Density of states near the Fermi level and outward shift of the neighbours of calcium vacancies

Using VASP 6.6.1 at the PBE level, the density of states near the Fermi level and outward shift of the neighbours were computed for 11 calcium vacancies, and the table below reports them.

| crystal | crystal structure | defect | DOS within 0.4 eV of the Fermi level (states/eV per atom) | mean outward shift of neighbours (Å) |
|---|---|---|---|---|
| CaBe2Ge2 | P4/nmm | Ca vacancy, cell of 29 atoms | 0.201 | -0.04 |
| CaZn2Sb2 | P-3m1 | Ca vacancy, cell of 29 atoms | 0.213 | -0.10 |
| Ba2Ca2Cu3HgO8 | P4/mmm | Ca vacancy, cell of 31 atoms | 0.319 | 0.12 |
| Ca3LaSi8 | P-4m2 | Ca vacancy (site 2 of 2), cell of 23 atoms | 0.337 | -0.04 |
| CaCu2O3 | Pmmn | Ca vacancy, cell of 23 atoms | 0.396 | 0.16 |
| CaN2 | I4/mmm | Ca vacancy, cell of 23 atoms | 0.468 | 0.05 |
| CaPt2 | cubic Laves | Ca vacancy, cell of 23 atoms | 0.535 | -0.05 |
| CaZrIn3Sn3 | P4mm | Ca vacancy, cell of 31 atoms | 0.540 | -0.10 |
| CaRuN2 | R3m | Ca vacancy, cell of 27 atoms | 0.570 | -0.11 |
| CaNi2Si2 | I4/mmm | Ca vacancy, cell of 24 atoms | 0.618 | -0.01 |
| CaCo2P2 | I4/mmm | Ca vacancy, cell of 24 atoms | 0.634 | -0.01 |

Of the crystals in the table, the Ca vacancy in CaCo2P2 has the highest density of states near the Fermi level, at 0.634 states/eV per atom, and the Ca vacancy in CaBe2Ge2 the lowest density of states near the Fermi level, at 0.201 states/eV per atom. Sorting the table by outward shift of the neighbours does not bring the density of states near the Fermi level into any recognisable order.